### Crystals that contain molybdenum: volume per atom and basal-plane phonon-limited resistivity at 300 K

In this table, 8 crystals that contain molybdenum appear with their volume per atom and basal-plane phonon-limited resistivity at 300 K. None of the numbers were measured. All were calculated with PBEsol in the unnamed code.

| crystal | volume per atom (Å³) | basal-plane phonon-limited resistivity at 300 K (μΩ cm) |
|---|---|---|
| HfMoN2 (P312) | 10.69 | 59 |
| NbCo6Mo (P-6m2) | 11.29 | 17 |
| AlMoC2 (P-6m2) | 11.37 | 10 |
| Cu4Mo (I4/m) | 12.23 | 49 |
| MoGe2 (I4/mmm) | 14.83 | 45 |
| TiMo5 (P4/mmm) | 15.32 | 5 |
| TiMo2 (I4/mmm) | 15.32 | 7 |
| WMo2 (I4/mmm) | 15.44 | 6 |

At the top end of the volume per atom range stands WMo2 with 15.44 Å³. The bottom end is HfMoN2 with 10.69 Å³. A larger volume per atom usually comes with a lower basal-plane phonon-limited resistivity at 300 K in this table, with some exceptions. One exception is Cu4Mo: its volume per atom is larger than that of NbCo6Mo (12.23 Å³ against 11.29 Å³), yet its basal-plane phonon-limited resistivity at 300 K is higher, at 49 μΩ cm against 17 μΩ cm. In the comparison of MoGe2 with AlMoC2, the tendency breaks down as well. The volume per atom is larger for MoGe2 (14.83 Å³) than for AlMoC2 (11.37 Å³), but the basal-plane phonon-limited resistivity at 300 K of MoGe2, 45 μΩ cm, is higher than the 10 μΩ cm found for AlMoC2.